The table gives melting point, density of states near the Fermi level and mean nearest-neighbour distance for 13 crystals of two elements, calculated with PBEsol in VASP 6.6.1. Melting points come from a machine-learned potential, with a correction to PBEsol.

| crystal | structure | melting point (K) | DOS within 0.2 eV of the Fermi level (states/eV per atom) | mean nearest-neighbour distance (Å) |
|---|---|---|---|---|
| PdGe2 | I4/mcm | 552 | 0.40 | 2.607 |
| YGa2 | P6/mmm | 1559 | 0.42 | 2.649 |
| Zr2Ni | I4/mcm | 1293 | 1.03 | 2.676 |
| TaRh3 | Cu3Au type | 2426 | 0.52 | 2.720 |
| YS | rock salt | 2542 | 0.44 | 2.730 |
| CaSi | Cmcm | 1531 | 0.46 | 2.742 |
| ScAg2 | I4/mmm | 1461 | 0.40 | 2.878 |
| Ti3Sn | P6_3/mmc | 1798 | 1.03 | 2.881 |
| ScSb | rock salt | 1859 | 0.18 | 2.904 |
| Hf2Ag | I4/mmm | 1706 | 0.42 | 2.966 |
| CaAg | Cmcm | 906 | 0.58 | 2.974 |
| CaCd2 | Imma | 955 | 0.61 | 2.989 |
| YBi | rock salt | 1948 | 0.15 | 3.118 |

At the top of the range in melting point stands YS, with 2542 K. At the bottom stands PdGe2, with 552 K. There is no clear relation between the density of states near the Fermi level and the melting point in this table.